**Point defects in crystals that contain silicon: density of states near the Fermi level and distance to the site's neighbours**

VASP 6.6.1 calculations with PBEsol give the density of states near the Fermi level and distance to the site's neighbours of the 16 point defects in crystals that contain silicon listed here.

```
crystal     crystal structure                                                               defect  DOS within 0.4 eV of the Fermi level (states/eV per atom)  mean distance to neighbours (Å)
CoNiPt2Si2                R3m                                                             12.5% Zn                                                       0.60                           2.4400
ZrNiSiGe                   Pm                                                               25% Sb                                                       0.55                           2.5632
ZrIr2MoSi2             Pmn2_1                                           Ni-doped, cell of 24 atoms                                                       0.53                           2.3964
TiNbSi4                  Amm2                                                                5% Ge                                                       0.40                           2.6156
LaCu2Si2               I4/mmm                                           Ga-doped, cell of 25 atoms                                                       0.31                           2.4755
Pt8Si7Ge                   Pm                                                             14.3% As                                                       0.28                           2.7264
NiRuSi4                P4/mmm                                           Pd-doped, cell of 24 atoms                                                       0.27                           2.4755
Si2GeC                   P3m1                                           Sb-doped, cell of 36 atoms                                                       0.27                           2.4819
Si4SnC                   P3m1  O-doped, −1.6% biaxial strain in the (0001) plane, cell of 24 atoms                                                       0.23                           2.4920
Si3Ge2SnC2               Pmm2                        25% Bi, +3% biaxial strain in the (001) plane                                                       0.22                           2.7115
Si5Sn3                   P3m1                                                             16.7% Al                                                       0.20                           2.4929
Si5Sn7                   P3m1                                                             4.76% Al                                                       0.20                           2.6029
Si5C3                      Pm                                           As-doped, cell of 32 atoms                                                       0.18                           1.9494
Pd2Si                   P-62m                                                             16.7% Bi                                                       0.18                           2.6863
WSi2                   I4/mmm   V-doped, −1.2% biaxial strain in the (001) plane, cell of 27 atoms                                                       0.18                           2.5652
Si3Ge2C                  P3m1                                           Ga-doped, cell of 24 atoms                                                       0.17                           1.9984
```

Density of states near the Fermi level and distance to the site's neighbours show no clear relation in this table. The mean distance to the site's neighbours is 2.3266 Å for the 5 crystals that contain carbon and 2.5491 Å for all others. The distance to the site's neighbours ranges from 1.9494 Å for As-doped Si5C3 to 2.7264 Å for Pt8Si7Ge with 14.3% As.